The table below lists the Fermi velocity and density of states near the Fermi level of 8 crystals with the half-Heusler structure, as calculated with LDA in GPAW 26.7.0. Prior to these calculations, each crystal structure was relaxed with PBEsol. No calculation is needed for the mean atomic mass, which is determined by the formula of each crystal.

```
crystal,mean atomic mass (u),mean Fermi velocity (×10⁵ m/s),DOS within 0.2 eV of the Fermi level (states/eV per atom)
AlInSi,57,9.819,0.22
NiSiGe,53,7.718,0.33
VPtSi,91,1.746,0.86
HfCoAs,104,1.273,1.09
TiVSi,42,2.851,1.21
NiMoSi,61,1.995,1.37
CoMoSi,61,1.820,1.50
VRuSi,60,2.291,1.50
```

The mean atomic mass and the Fermi velocity are seen to move in opposite directions in most cases, so that crystals with a higher mean atomic mass tend to show a lower Fermi velocity. An exception to this is found in AlInSi and TiVSi. The mean atomic mass of AlInSi is higher (57 u against 42 u), yet its Fermi velocity is higher, at 9.819 ×10⁵ m/s compared with 2.851 ×10⁵ m/s.